Each of the 12 crystals that contain tellurium in this table has its formation energy, maximum zone-centre phonon frequency without LO shift and volume per atom given, calculated with SevenNet-0+D3(BJ) in SevenNet 0.13.0.

```
crystal	formation energy (eV/atom)	max. phonon at Γ, no LO shift (cm⁻¹)	volume per atom (Å³)
Sb4Te3S3 (C2/m)	-0.19	224.0	28.24
BiSbTe3 (P2/m)	-0.20	156.9	32.47
Ga2Tl2TeSe3 (P3m1)	-0.27	211.1	29.02
GaInTe2 (R3m)	-0.28	222.7	32.62
GaSbTeSe2 (R3m)	-0.31	193.2	25.49
MgCd2HgTe4 (Pm)	-0.41	251.9	34.45
Zn6Te5Se (C2)	-0.44	189.4	27.23
In4TeSeS2 (P3m1)	-0.46	256.2	28.72
Zn2BeCdTe2Se2 (Cmm2)	-0.48	459.2	25.01
Zn4TeSe3 (P3m1)	-0.59	219.0	24.07
Al4TeSe2S (P3m1)	-0.60	471.8	25.11
W2Mo2TeSe7 (P3m1)	-0.63	341.4	20.71
```

Crystals with a larger volume per atom mostly have a higher formation energy too. MgCd2HgTe4 and Sb4Te3S3 go against this. MgCd2HgTe4 has the larger volume per atom, 34.45 Å³ to 28.24 Å³, while its formation energy of -0.41 eV/atom is lower than the -0.19 eV/atom of Sb4Te3S3. Mean volume per atom: 25.67 Å³ for the 8 crystals that contain selenium, 31.95 Å³ for all others.